Values of distance to the site's neighbours, density of states near the Fermi level and substitution energy for point defects in crystals that contain ruthenium

This table gives calculated distance to the site's neighbours, density of states near the Fermi level and substitution energy for 15 point defects in crystals that contain ruthenium. The calculations used HSE06 and were run in the unnamed code.

| crystal | crystal structure | defect | mean distance to neighbours (Å) | DOS within 0.4 eV of the Fermi level (states/eV per atom) | substitution energy (eV) |
|---|---|---|---|---|---|
| NbRu3 | Cu3Au type | Ta-doped, cell of 32 atoms | 2.7206 | 0.844 | -0.2 |
| Ru | hcp | Zr-doped, cell of 36 atoms | 2.7239 | 0.626 | -0.4 |
| TiAl5Ru6 | Cmmm | In-doped, cell of 36 atoms | 2.6564 | 0.545 | 2.0 |
| Ta4Ru3W | I4/mmm | Zr-doped, cell of 32 atoms | 2.7734 | 0.517 | -0.6 |
| CaRu4Sn6 | I-42m | Ga-doped, cell of 33 atoms | 2.6527 | 0.456 | 0.6 |
| AlRu | CsCl type | Pb-doped, cell of 32 atoms | 2.8006 | 0.420 | 1.3 |
| MnRu2Sb | Heusler | Co-doped, cell of 32 atoms | 2.6678 | 0.367 | 0.4 |
| Mg3Sc2Ru | P4/mmm | Cd-doped, cell of 54 atoms | 3.1405 | 0.342 | -0.3 |
| RuO2 | P4_2/mnm | Zr-doped, cell of 24 atoms | 2.0564 | 0.236 | -6.1 |
| Al3Rh2Ru | P4/mmm | Zn-doped, cell of 24 atoms | 2.5890 | 0.215 | 1.5 |
| BaRuO3 | R-3m | S-doped, cell of 30 atoms | 2.3109 | 0.184 | 1.8 |
| RuSi | CsCl type | Cu-doped, cell of 32 atoms | 2.5011 | 0.163 | 3.3 |
| Ru2B3 | P6_3/mmc | Fe-doped, cell of 40 atoms | 2.1012 | 0.156 | 2.1 |
| Sr2RuO4 | I4/mmm | N-doped, cell of 35 atoms | 1.6587 | 0.152 | 3.4 |
| NbAlRu2 | Heusler | Fe-doped, cell of 32 atoms | 2.6215 | 0.023 | 2.0 |

The highest density of states near the Fermi level belongs to Ta-doped NbRu3 (0.844 states/eV per atom), the lowest to Fe-doped NbAlRu2 (0.023 states/eV per atom). A larger distance to the site's neighbours tends to go with a higher density of states near the Fermi level, although the relation is not strict. Against this tendency, the density of states near the Fermi level of Cd-doped Mg3Sc2Ru is lower than that of In-doped TiAl5Ru6, 0.342 states/eV per atom as opposed to 0.545 states/eV per atom, even though Cd-doped Mg3Sc2Ru has the larger distance to the site's neighbours of the two (3.1405 Å as opposed to 2.6564 Å). The density of states near the Fermi level of In-doped TiAl5Ru6 is 0.545 states/eV per atom, that of Fe-doped NbAlRu2 is 0.023 states/eV per atom, even though their distance to the site's neighbours is nearly identical (2.6564 Å and 2.6215 Å). For the 3 crystals that contain oxygen, the mean density of states near the Fermi level comes to 0.191 states/eV per atom, whereas the other crystals average 0.390 states/eV per atom.

For the neutral defects listed, energies refer to exchange of atoms with the pure elements.